**Calculated change in volume per atom and maximum gap near the Fermi level of point defects in crystals that contain iodine**

Here we compare 11 point defects in crystals that contain iodine. For each, the table gives the change in volume per atom and maximum gap near the Fermi level. These were calculated with PBEsol, using VASP.

| crystal | crystal structure | defect | change in volume (%) | max. gap near the Fermi level (eV) |
|---|---|---|---|---|
| BaIF | P4/nmm | 25% O | 0.232 | 3.83 |
| Mg2AlIN2 | I-4m2 | Ga-doped, cell of 30 atoms | 0.015 | 1.72 |
| GdBi2IO4 | P4/mmm | Cd-doped, cell of 32 atoms | −0.006 | 1.34 |
| Mg2AsI | P3m1 | 11.1% Te, −0.75% biaxial strain in the (0001) plane | 0.149 | 0.96 |
| TlPbI3 | Cmcm | In-doped, cell of 30 atoms | −1.208 | 0.89 |
| GaCuI4 | I-4 | Ni-doped, cell of 30 atoms | −0.039 | 0.86 |
| CdHgPI | Pmm2 | 25% Al | −1.357 | 0.82 |
| SrCaAsI | Pmm2 | 25% Ag, +1% biaxial strain in the (001) plane | −1.178 | 0.76 |
| CsKSI3Br3 | R3m | Ba-doped, cell of 36 atoms | −3.312 | 0.54 |
| Rb2SI3Br3 | R3m | 12.5% Sr | −1.686 | 0.47 |
| Rb2PtI6 | Fm-3m | Cl-doped, cell of 36 atoms | −0.847 | 0.21 |

Of all crystals in the table, BaIF with 25% O has the largest change in volume per atom, at 0.232 %. The smallest change in volume per atom belongs to Ba-doped CsKSI3Br3, at −3.312 %. The maximum gap near the Fermi level and the change in volume per atom tend to go together. A larger maximum gap near the Fermi level mostly comes with a larger change in volume per atom. Compare CdHgPI with 25% Al with Cl-doped Rb2PtI6. The maximum gap near the Fermi level of CdHgPI with 25% Al is larger, 0.82 eV against 0.21 eV. But the change in volume per atom of CdHgPI with 25% Al is smaller, −1.357 % against −0.847 %.